### Table of defect formation energy, outward shift of the neighbours and gap between filled and empty levels for point defects in crystals that contain tantalum

Scope: 12 point defects in crystals that contain tantalum. Quantities: defect formation energy, outward shift of the neighbours and gap between filled and empty levels. Method: r2SCAN, run in the unnamed plane-wave code.

| crystal | crystal structure | defect | defect formation energy (eV) | mean outward shift of neighbours (Å) | gap between filled and empty levels (eV) |
|---|---|---|---|---|---|
| TaNbAl2O8 | Pnc2 | Ta vacancy, cell of 47 atoms | 18.3 | 0.144 | 0.8 |
| LuScTa2O8 | C2 | Ta vacancy (site 2 of 2), cell of 23 atoms | 17.7 | 0.142 | 0.2 |
| ScTaO4 | P2/c | Sc vacancy, cell of 23 atoms | 15.5 | 0.114 | 0.0 |
| Li2TaNbO6 | R3 | O vacancy (site 2 of 2), cell of 39 atoms | 6.6 | 0.050 | 0.7 |
| TaNbO5 | Pm | O vacancy (next to 1 Nb and 2 Ta), cell of 27 atoms | 6.1 | -0.015 | 0.3 |
| Ta3NbN4O4 | Cm | N vacancy (next to 2 Ta), cell of 35 atoms | 3.9 | 0.045 | 0.0 |
| YTaSi2O8 | I-4m2 | Ta-on-Si antisite (site 2 of 2), cell of 36 atoms | 2.7 | 0.173 | 0.1 |
| ScZrTaO6 | P4_2nm | Zr-on-Ta antisite, cell of 36 atoms | 1.4 | 0.091 | 0.0 |
| Ba2ScTaO6 | P4/mmm | Sc-on-Ba antisite, cell of 30 atoms | 0.9 | -0.064 | 0.0 |
| Ta3NbN4 | Cmm2 | Nb-on-Ta antisite (site 1 of 2), cell of 32 atoms | 0.0 | 0.013 | 0.0 |
| K3TaO8 | I-42m | O vacancy (5-fold site), cell of 23 atoms | -0.1 | -0.609 | 3.9 |
| Ba2TaBiO6 | R-3 | Ta-on-Bi antisite, cell of 40 atoms | -1.9 | -0.185 | 0.0 |

The Ta-on-Si antisite in YTaSi2O8 has the largest outward shift of the neighbours in the table, 0.173 Å, and the O vacancy in K3TaO8 the smallest, -0.609 Å. Sorting by outward shift of the neighbours shows a tendency: a larger outward shift of the neighbours is usually paired with a higher defect formation energy. One exception is the Ta-on-Si antisite in YTaSi2O8 against the Sc vacancy in ScTaO4: the Ta-on-Si antisite in YTaSi2O8 has the larger outward shift of the neighbours (0.173 Å against 0.114 Å), yet its defect formation energy is lower (2.7 eV against 15.5 eV). The comparison of the Zr-on-Ta antisite in ScZrTaO6 with the O vacancy in TaNbO5 gives another exception. The values of outward shift of the neighbours are 0.091 Å for the Zr-on-Ta antisite in ScZrTaO6 and -0.015 Å for the O vacancy in TaNbO5, and those of defect formation energy are 1.4 eV and 6.1 eV. The outward shift of the neighbours of the Zr-on-Ta antisite in ScZrTaO6 is thus larger, while its defect formation energy is lower.